Table of net spin moments per atom for crystals of space group Fmm2

In the table, 6 crystals of space group Fmm2 are given with their net spin moments per atom, which were obtained from SCAN calculations in VASP. The crystal structures had been relaxed with PBEsol before these calculations. The mean atomic mass is derived from the formula of each crystal rather than calculated.

\begin{tabular}{lrr}
\hline
crystal & mean atomic mass (u) & net moment per atom (μB) \\
\hline
Fe3NiB2 & 41.3 & 1.189 \\
Li2VSe2 & 44.6 & 0.600 \\
Li2VS2 & 25.8 & 0.400 \\
LuVIn & 113.6 & 0.000 \\
CoCu2SnS4 & 54.1 & 0.000 \\
LuVCd & 112.8 & 0.000 \\
\hline
\end{tabular}

In general, the mean atomic mass is lower where the net spin moment per atom is larger. Fe3NiB2 and Li2VS2 go against this. Although the net spin moment per atom of Fe3NiB2 (1.189 μB) is larger than that of Li2VS2 (0.400 μB), a higher mean atomic mass is obtained for Fe3NiB2: 41.3 u against 25.8 u.